Mean nearest-neighbour distance and elastic constant C12 of crystals that contain phosphorus

The mean nearest-neighbour distance and elastic constant C12 listed here for 12 crystals that contain phosphorus are calculated values. We obtained them with MACE-MPA-0+D3(BJ) in MACE 0.3.16.

```
crystal            mean nearest-neighbour distance (Å)  C12 (GPa)
Li2TaPO6 (R3)                                     1.81     126.59
In4PN3 (P-43m)                                    2.23     100.03
Al5InP6 (P31m)                                    2.37      73.88
Al5SbAs2P2 (R3m)                                  2.41      62.30
InP (wurtzite)                                    2.56      59.97
Al3BP2N2 (P-4m2)                                  1.95      58.54
Li2TaPO6 (R-3)                                    1.80      58.01
Al2SbP (R3m)                                      2.43      53.91
In4SbAsP2 (P-42m)                                 2.62      52.25
Ga4SbAs2P (P3m1)                                  2.45      47.09
P2Te2Se (R-3m)                                    2.69      22.72
BaYbPCl (R3m)                                     3.01      19.49
```

The mean nearest-neighbour distance and the elastic constant C12 mostly move in opposite directions: a larger mean nearest-neighbour distance usually comes with a lower elastic constant C12. Compare Al5InP6 with Li2TaPO6 (R-3). Although Al5InP6 has the larger mean nearest-neighbour distance (2.37 Å, against 1.80 Å), its elastic constant C12 of 73.88 GPa is higher than the 58.01 GPa of Li2TaPO6 (R-3).

Li2TaPO6 (R3) (1.81 Å) and Li2TaPO6 (R-3) (1.80 Å) are close in mean nearest-neighbour distance, but their elastic constants C12 differ clearly, at 126.59 GPa and 58.01 GPa. The highest elastic constant C12 here is that of Li2TaPO6 (R3), 126.59 GPa, and the lowest is that of BaYbPCl, 19.49 GPa.